Table of distance to the site's neighbours and change in volume per atom for point defects in crystals that contain tin

The following table holds the distance to the site's neighbours and change in volume per atom of 20 point defects in crystals that contain tin. The values come from calculations in VASP 6.6.1 with rev-vdW-DF2.

| crystal | crystal structure | defect | mean distance to neighbours (Å) | change in volume (%) |
|---|---|---|---|---|
| MoSnSe4 | P-6m2 | Bi-doped, cell of 24 atoms | 2.85 | 1.5 |
| SnF4 | I4/mmm | 5% O, +0.8% biaxial strain in the (001) plane | 1.97 | 0.5 |
| CuSn3O4 | P4mm | Li-doped, cell of 32 atoms | 2.02 | -0.5 |
| ZrSnS4 | P2/m | Se-doped, cell of 24 atoms | 2.73 | 0.9 |
| Sn | diamond | 3.12% Al | 2.71 | -1.4 |
| Mg2CdSnO4 | Pm | Cu-doped, cell of 32 atoms | 2.25 | 0.6 |
| HfSnSe2S2 | P3m1 | In-doped, cell of 24 atoms | 2.74 | -0.1 |
| SnSb2Te2S2 | R3m | Se-doped, cell of 28 atoms | 2.80 | -0.9 |
| In2CdSnO6 | P-3m1 | 12.5% Hg | 2.34 | 1.0 |
| SnSe2 | CdI2 type | Mg-doped, cell of 27 atoms | 2.74 | -4.8 |
| SnO | P4/nmm | 25% Ga, +2.4% biaxial strain in the (001) plane | 2.11 | -3.1 |
| GeSn | Fmmm | 10% Zn, +3% biaxial strain in the (001) plane | 2.81 | -1.5 |
| Ge4SnTe4S | R3m | Se-doped, cell of 30 atoms | 2.94 | -1.0 |
| PtSn2S6 | C2/m | P-doped, cell of 27 atoms | 2.52 | -3.0 |
| Mo3SnS8 | P-6m2 | 16.7% Re | 2.40 | 0.2 |
| HfPt2SnSe8 | P2/m | Ga-doped, cell of 24 atoms | 2.65 | -1.0 |
| Ge2Sn2Se3S | Pm | 16.7% As | 2.84 | -1.4 |
| SnSb2Te4 | R-3m | 6.25% P | 2.68 | -2.7 |
| Ge3SnTeSe3 | Pm | 16.7% Sb | 2.92 | 0.8 |
| PtSnS4 | P3m1 | Se-doped, cell of 24 atoms | 2.51 | 1.1 |

Se-doped Ge4SnTe4S shows the largest distance to the site's neighbours in the table, 2.94 Å. The smallest distance to the site's neighbours, 1.97 Å, belongs to SnF4 with 5% O. In this set, the change in volume per atom does not follow the distance to the site's neighbours in any clear way. Se-doped ZrSnS4 and Mg-doped SnSe2 have nearly the same distance to the site's neighbours (2.73 Å and 2.74 Å) but clearly different changes in volume per atom (0.9 % and -4.8 %).